Exercise on crystals of space group P-62m: density of states near the Fermi level, mean nearest-neighbour distance and density

Using the unnamed code at the r2SCAN level, we computed the density of states near the Fermi level, mean nearest-neighbour distance and density of 13 crystals of space group P-62m. The table collects these results. Mind that the mean atomic mass was not calculated in the same sense as the other columns: it is fixed by the chemical formula.

| crystal | DOS within 0.2 eV of the Fermi level (states/eV per atom) | mean nearest-neighbour distance (Å) | density (g/cm³) | mean atomic mass (u) |
|---|---|---|---|---|
| Pt2Si | 0.197 | 2.4101 | 15.9 | 139 |
| TaN | 0.085 | 2.0814 | 14.2 | 97 |
| HfReSi | 0.244 | 2.5736 | 13.9 | 131 |
| HfO | 0.023 | 2.1611 | 13.0 | 97 |
| PdIrSi | 0.579 | 2.4112 | 12.8 | 109 |
| LuInPd | 0.587 | 2.8372 | 10.6 | 132 |
| Lu8Te | 0.835 | 3.2084 | 9.9 | 170 |
| TiCdNi | 0.974 | 2.6299 | 7.9 | 73 |
| NbN | 0.126 | 2.0847 | 7.7 | 53 |
| Ni2Si | 0.312 | 2.3199 | 7.5 | 48 |
| YAgSi | 0.127 | 2.7778 | 6.2 | 75 |
| VN | 0.258 | 1.9203 | 5.9 | 32 |
| ZrTi5 | 1.006 | 2.9103 | 5.0 | 55 |

Crystals with a higher density of states near the Fermi level mostly have a larger mean nearest-neighbour distance as well, although this is a tendency rather than a strict rule. The tendency does not hold for Ni2Si and YAgSi. The density of states near the Fermi level of Ni2Si is higher, 0.312 states/eV per atom against 0.127 states/eV per atom, but its mean nearest-neighbour distance, 2.3199 Å, is smaller than that of YAgSi, 2.7778 Å. VN and HfO likewise do not follow the pattern, because VN combines the higher density of states near the Fermi level (0.258 states/eV per atom versus 0.023 states/eV per atom) with a mean nearest-neighbour distance that is smaller (1.9203 Å versus 2.1611 Å).